The maximum atomic spin moments of crystals of two elements

What follows is a table of 6 crystals of two elements together with their maximum atomic spin moments. The values are not measured but calculated, using LDA as implemented in GPAW. All structures had first been relaxed with PBEsol, and the present calculations were carried out on these relaxed structures. The mean atomic mass is listed alongside the calculated values, although it follows simply from the composition given by the formula.

```
crystal	structure	mean atomic mass (u)	max. spin moment of an atom (μB)
GaRu3	Fm-3m	93.2	0.696
CoW	CsCl type	121.4	0.807
NbCo	CsCl type	75.9	0.823
Co11Rh	Pmm2	62.6	1.653
FeNi	R-3m	57.3	2.202
Fe3O4	Fd-3m	33.1	3.316
```

The maximum atomic spin moments range from 0.696 μB for GaRu3 up to 3.316 μB for Fe3O4. The mean atomic mass and the maximum atomic spin moment tend to run in opposite directions: where the mean atomic mass is higher, the maximum atomic spin moment is mostly smaller. A departure from this tendency is seen for CoW and GaRu3. Of the two, CoW has the higher mean atomic mass, 121.4 u compared with 93.2 u, whereas its maximum atomic spin moment, 0.807 μB, is larger than the 0.696 μB of GaRu3. The 3 crystals that contain cobalt have a mean maximum atomic spin moment of 1.094 μB, whereas the others average 2.071 μB.